**Worked example: mean nearest-neighbour distance and surface energy of films with (11-20) faces**

Here are 11 films with (11-20) faces together with their mean nearest-neighbour distance and surface energy. These values are calculated, not measured: the method is PET-MAD-S 1.6, and the program is UPET.

\begin{tabular}{lrrrr}
\hline
crystal & crystal structure & film & mean nearest-neighbour distance (Å) & surface energy (J/m²) \\
\hline
MgTiB4(11-20) & P6/mmm & 4.5 Å & 1.911 & 3.2 \\
MgZnO2(11-20) & P3m1 & 9.8 Å & 1.924 & 1.3 \\
Al2InPN2(11-20) & P3m1 & 6.9 Å & 1.963 & 0.9 \\
NbCrC2(11-20) & P-6m2 & 8.7 Å & 2.020 & 2.9 \\
TiWCN(11-20) & P3m1 & 7.2 Å & 2.076 & 3.4 \\
Zr2SeC(11-20) & R-3m & 6.9 Å & 2.382 & 2.0 \\
Al4CuPt(11-20) & R-3m & 4.1 Å & 2.426 & 1.5 \\
Cd2SeS(11-20) & R3m & 4.3 Å & 2.492 & 0.3 \\
Zn2HgTe2Se(11-20) & P3m1 & 4.3 Å & 2.530 & 0.2 \\
Ba2AuPtAs2(11-20) & P-6m2 & 6.6 Å & 2.745 & 0.7 \\
PdBi(11-20) & NiAs type & 6.4 Å & 2.779 & 0.8 \\
\hline
\end{tabular}

Now compare surface energy with mean nearest-neighbour distance. On the whole, the crystals with a higher surface energy are the ones whose mean nearest-neighbour distance is smaller. Compare TiWCN(11-20) and MgZnO2(11-20). TiWCN(11-20) has the higher surface energy, 3.4 J/m² against 1.3 J/m². But its mean nearest-neighbour distance, 2.076 Å, is larger than the 1.924 Å of MgZnO2(11-20).

Here is one more exception to the tendency. Compare Zr2SeC(11-20) (surface energy: 2.0 J/m², mean nearest-neighbour distance: 2.382 Å) with Al2InPN2(11-20) (surface energy: 0.9 J/m², mean nearest-neighbour distance: 1.963 Å). Of the two, Zr2SeC(11-20) has the higher surface energy, but its mean nearest-neighbour distance is larger. The surface energy ranges from 0.2 J/m² for Zn2HgTe2Se(11-20) up to 3.4 J/m² for TiWCN(11-20).